Below are the Debye temperature and basal-plane Drude plasma energy of 9 crystals that contain tungsten, all calculated with PBEsol in Quantum ESPRESSO.

```json
[
  {"crystal": "WSi2 (I4/mmm)", "elastic Debye temperature (K)": 619.8, "basal-plane Drude plasma energy (eV)": 2.635},
  {"crystal": "Ta2WCN2 (P-6m2)", "elastic Debye temperature (K)": 567.7, "basal-plane Drude plasma energy (eV)": 2.836},
  {"crystal": "TaW2N3 (P-6m2)", "elastic Debye temperature (K)": 532.9, "basal-plane Drude plasma energy (eV)": 6.383},
  {"crystal": "TiWC (P3m1)", "elastic Debye temperature (K)": 487.3, "basal-plane Drude plasma energy (eV)": 1.608},
  {"crystal": "W2Mo (I4/mmm)", "elastic Debye temperature (K)": 397.8, "basal-plane Drude plasma energy (eV)": 7.917},
  {"crystal": "TaW2Mo (P4/mmm)", "elastic Debye temperature (K)": 365.5, "basal-plane Drude plasma energy (eV)": 6.954},
  {"crystal": "TaW2 (I4/mmm)", "elastic Debye temperature (K)": 347.0, "basal-plane Drude plasma energy (eV)": 7.085},
  {"crystal": "TiW2 (I4/mmm)", "elastic Debye temperature (K)": 281.9, "basal-plane Drude plasma energy (eV)": 7.165},
  {"crystal": "TiTaW2 (P4/mmm)", "elastic Debye temperature (K)": 278.3, "basal-plane Drude plasma energy (eV)": 7.950}
]
```

WSi2 has the highest Debye temperature in the table, at 619.8 K, and TiTaW2 the lowest, at 278.3 K. Where the basal-plane Drude plasma energy is higher, the Debye temperature tends to be lower. Against this, Ta2WCN2 has a higher basal-plane Drude plasma energy than TiWC (2.836 eV against 1.608 eV), while its Debye temperature is higher: 567.7 K against 487.3 K. Averaged over the 3 crystals that contain titanium, the Debye temperature comes to 349.2 K. For the rest it is 471.8 K.